Each row is one of 10 films with (001) faces. The columns hold the work function and mean nearest-neighbour distance. We calculated them in Quantum ESPRESSO with PBE.

```
crystal,crystal structure,film,work function (eV),mean nearest-neighbour distance (Å)
In(001),I4/mmm,11.6 Å,3.939,3.3916
Sn(001),I4_1/amd,8.9 Å,4.204,3.0211
ZrTe(001),Pnma,7.0 Å,3.847,2.8979
Cu4PbSb(001),–,"12 Å, Pb at the surface",3.940,2.6206
Cu2Pt(001),–,"11 Å, Pt at the surface",5.632,2.5727
Hf2PtSi3(001),–,"8 Å, Pt at the surface",4.816,2.5167
ZrPtSi(001),Pnma,3.8 Å,3.563,2.4869
NiSi(001),–,"8 Å, Si at the surface",4.507,2.2833
TiN(001),rock salt,6.4 Å,2.877,2.0609
TiNbO4(001),P2_1/c,10.2 Å,3.988,1.9134
```

There is no clear link between the mean nearest-neighbour distance and the work function here. The mean nearest-neighbour distance spans a range from 1.9134 Å for TiNbO4(001) to 3.3916 Å for In(001).